Crystals that contain nitrogen and their calculated linear thermal expansion coefficient at 300 K, estimated Vickers hardness, Poisson's ratio and effective electron mass

For 12 crystals that contain nitrogen, we calculated the linear thermal expansion coefficient at 300 K, estimated Vickers hardness, Poisson's ratio and effective electron mass with PBEsol, using VASP 6.6.1. The results are collected in the table below.

| crystal | structure | linear thermal expansion at 300 K (×10⁻⁶/K) | estimated Vickers hardness (GPa) | Poisson's ratio | electron mass (mₑ) |
|---|---|---|---|---|---|
| AlB5N6 | P31m | 2.1 | 42 | 0.181 | 0.45 |
| B3PN2 | Imm2 | 2.7 | 38 | 0.147 | 0.29 |
| Al3P2N | Cmc2_1 | 3.0 | 9 | 0.288 | 0.35 |
| AlN | wurtzite | 3.0 | 18 | 0.253 | 0.30 |
| Al3InN4 | Cm | 3.2 | 14 | 0.278 | 0.24 |
| GaAlN2 | Cm | 3.3 | 17 | 0.258 | 0.24 |
| InAlN2 | I-42d | 3.4 | 12 | 0.288 | 0.17 |
| Al3InN4 | Pm | 3.5 | 15 | 0.276 | 0.25 |
| GaAlN2 | R3m | 3.5 | 17 | 0.259 | 0.22 |
| AlGa2N3 | I-4m2 | 3.6 | 17 | 0.260 | 0.21 |
| Al6As5N | P31m | 3.8 | 6 | 0.282 | 0.13 |
| Al2InP2N | I-4m2 | 4.4 | 7 | 0.304 | 0.08 |

The effective electron mass and the linear thermal expansion coefficient at 300 K broadly move in opposite directions: a larger effective electron mass usually goes with a smaller linear thermal expansion coefficient at 300 K. An example that departs from the trend is Al3P2N. Its effective electron mass of 0.35 mₑ lies above the 0.29 mₑ of B3PN2, yet its linear thermal expansion coefficient at 300 K is larger: 3.0 ×10⁻⁶/K against 2.7 ×10⁻⁶/K. Among these crystals, Al2InP2N has the largest linear thermal expansion coefficient at 300 K, 4.4 ×10⁻⁶/K, and AlB5N6 the smallest, 2.1 ×10⁻⁶/K. A mean linear thermal expansion coefficient at 300 K of 3.6 ×10⁻⁶/K is found for the 4 crystals that contain indium, compared with 3.1 ×10⁻⁶/K for the rest.